I ran PBE calculations in GPAW for 15 crystals that contain boron, and the table gives the resulting densities of states near the Fermi level. Before these calculations, the structures were relaxed with a different method, PBEsol. The mean atomic mass is not a result of the calculations. It follows directly from the formula.

```
crystal    structure  mean atomic mass (u)  DOS within 0.2 eV of the Fermi level (states/eV per atom)
ScRuB          P-62m                  52.3                                                       0.77
ScHfB2        Pmc2_1                  61.3                                                       0.66
TaSiB2          R-3m                  57.7                                                       0.50
VGe2B            R3m                  51.8                                                       0.43
AlGaB2As4       Pmm2                  52.3                                                       0.30
MgTiB4          Pmmm                  19.2                                                       0.30
VB              Cmcm                  30.9                                                       0.29
InBAsN          Pmm2                  53.6                                                       0.27
AlBAsN          Pmm2                  31.7                                                       0.20
BC2O            Pmm2                  12.7                                                       0.16
Al3BSbP3        P3m1                  38.3                                                       0.15
ZrB2          P6/mmm                  37.6                                                       0.10
AlIn2BAs4       P3m1                  70.9                                                       0.07
In2BAs3         P3m1                  77.5                                                       0.06
B2AsN            R3m                  27.6                                                       0.05
```

The highest density of states near the Fermi level in the table belongs to ScRuB (0.77 states/eV per atom), and the lowest to B2AsN (0.05 states/eV per atom). Within this table, knowing the density of states near the Fermi level of a crystal tells one little about its mean atomic mass. For the 6 crystals that contain arsenic, the density of states near the Fermi level averages 0.16 states/eV per atom. The remaining crystals average 0.37 states/eV per atom.